Results for films with (11-20) faces: ionisation energy, band gap and surface energy

For 10 films with (11-20) faces we compute the ionisation energy, band gap and surface energy with r2SCAN in VASP 6.6.1. The table gives the values.

| crystal | crystal structure | film | ionisation energy (eV) | band gap (eV) | surface energy (J/m²) |
|---|---|---|---|---|---|
| CsSbF6(11-20) | R-3 | 7.6 Å | 10.02 | 6.4 | 0.110 |
| Hg2SeS(11-20) | P3m1 | 6.4 Å | 5.85 | 1.3 | 0.208 |
| GeTe(11-20) | R3m | 4.2 Å | 4.82 | 0.7 | 0.216 |
| K2PtC2(11-20) | P-3m1 | 7.8 Å | 2.62 | 0.4 | 0.439 |
| ScTlS2(11-20) | P6_3/mmc | 5.6 Å | 4.66 | 1.6 | 0.690 |
| AlInAs2(11-20) | R3m | 6.3 Å | 5.42 | 0.7 | 0.715 |
| GaInF6(11-20) | R-3 | 10.3 Å | 10.14 | 4.1 | 0.872 |
| AlInO3(11-20) | R3c | 7.7 Å | 6.78 | 2.3 | 1.493 |
| LaAlO3(11-20) | R-3c | 8.0 Å | 6.38 | 4.3 | 1.494 |
| CaSb2O6(11-20) | P-31m | 10.6 Å | 7.49 | 2.4 | 1.522 |

The ionisation energy and the band gap tend to move together: where the ionisation energy is higher, the band gap is usually larger too. A comparison of AlInAs2(11-20) and ScTlS2(11-20) runs against this tendency. AlInAs2(11-20) has the higher ionisation energy of the two (5.42 eV against 4.66 eV), while its band gap (0.7 eV) is smaller than that of ScTlS2(11-20) (1.6 eV). CsSbF6(11-20) gives the largest band gap, 6.4 eV. At the other end, K2PtC2(11-20) gives 0.4 eV.